Point defects in crystals that contain tin: computed change in volume per atom and distance to the site's neighbours

Each row is one of 13 point defects in crystals that contain tin. The columns hold the change in volume per atom and distance to the site's neighbours. We calculated them in VASP with PBE.

```
crystal,crystal structure,defect,change in volume (%),mean distance to neighbours (Å)
Sn,Cmce,3.12% Pb,0.189,3.407
Sn4PbSe5,I4/mmm,25% Cu,-3.058,2.942
Sn4Se3S5,Cm,12.5% Bi,1.921,2.804
Si3Ge4Sn,Amm2,"6.25% Bi, −2.4% biaxial strain in the (010) plane",2.187,2.723
Si3Ge3Sn2,Cm,16.7% As,1.905,2.630
SiSn,Pmm2,12.5% As,-2.005,2.611
Si5Ge3Sn2,R3m,6.67% Mn,0.096,2.453
Cu4SnAs10,R3m,"Pt-doped, cell of 30 atoms",2.039,2.403
Si7Sn,P-4m2,"P-doped, cell of 32 atoms",-0.792,2.367
SnF2,P4_12_12,"In-doped, cell of 24 atoms",-1.658,2.225
Sn3N4,P6_3/m,12.5% C,2.075,2.128
SiSnC2,P3m1,25% B,-1.974,2.001
Si2Ge3SnN8,Pm,"Ga-doped, cell of 28 atoms",0.648,1.891
```

The distance to the site's neighbours spans a range from 1.891 Å for Ga-doped Si2Ge3SnN8 to 3.407 Å for Sn with 3.12% Pb. Sort the crystals by the distance to the site's neighbours, and the change in volume per atom shows no clear pattern. The distance to the site's neighbours of Si3Ge3Sn2 with 16.7% As is 2.630 Å, that of SiSn with 12.5% As is 2.611 Å. These are close. Yet the change in volume per atom is 1.905 % for Si3Ge3Sn2 with 16.7% As and -2.005 % for SiSn with 12.5% As.